# Calculated formation energy and band gap of crystals of space group R3 that contain selenium

Calculations with PBEsol in VASP were performed for 12 crystals of space group R3 that contain selenium, and the resulting formation energy and band gap are collected in the table below.

| crystal | formation energy (eV/atom) | band gap (eV) |
|---|---|---|
| Fe3SeO6 | -0.97 | 0.00 |
| ScAl2GaSe6 | -0.89 | 0.73 |
| LuAlGa2Se6 | -0.81 | 0.52 |
| AlGaIn2Se6 | -0.54 | 0.00 |
| AlGa3Se6 | -0.51 | 0.00 |
| Pt3Se4S2 | -0.41 | 0.00 |
| Pt3TeSe3S2 | -0.39 | 0.00 |
| Ni3SeS | -0.39 | 0.00 |
| Pd4Bi4TeSe3 | -0.38 | 0.00 |
| Pd4Bi4Te3Se | -0.36 | 0.00 |
| PdPt3Te5Se3 | -0.28 | 0.00 |
| ZrCdAu6Se3S3 | -0.25 | 0.26 |

ZrCdAu6Se3S3 is found to have the highest formation energy in the table (-0.25 eV/atom), while Fe3SeO6 has the lowest (-0.97 eV/atom). Within this table, the band gap gives no clear indication of the formation energy. Averaged over the 4 crystals that contain gallium, the formation energy is -0.69 eV/atom, and averaged over the others, -0.43 eV/atom. A band gap calculated with PBEsol usually underestimates the measured value.